### Results for density and volume per atom of crystals of space group R3m

The density and volume per atom of 9 crystals of space group R3m have been calculated with PBE+D3, using GPAW. The results are collected in the following table. The mean atomic mass is included for reference and follows from the formula rather than from the calculations.

<table>
<tr><th>crystal</th><th>density (g/cm³)</th><th>volume per atom (Å³)</th><th>mean atomic mass (u)</th></tr>
<tr><td>GaInP2</td><td>4.4</td><td>23.33</td><td>62</td></tr>
<tr><td>InTe</td><td>5.6</td><td>35.94</td><td>121</td></tr>
<tr><td>CsGeBr3</td><td>4.1</td><td>35.77</td><td>89</td></tr>
<tr><td>GaInAs2</td><td>5.3</td><td>26.08</td><td>84</td></tr>
<tr><td>KBrO3</td><td>3.2</td><td>17.58</td><td>33</td></tr>
<tr><td>Cd2TeS</td><td>5.4</td><td>29.48</td><td>96</td></tr>
<tr><td>LiHO</td><td>1.7</td><td>7.72</td><td>8</td></tr>
<tr><td>GaInN2</td><td>6.4</td><td>13.79</td><td>53</td></tr>
<tr><td>GaInSeS</td><td>4.8</td><td>25.76</td><td>74</td></tr>
</table>

Crystals with a larger volume per atom tend to have a higher mean atomic mass as well. An exception is found in CsGeBr3 and Cd2TeS: the volume per atom of CsGeBr3 is larger (35.77 Å³ against 29.48 Å³), yet its mean atomic mass is lower (89 u against 96 u).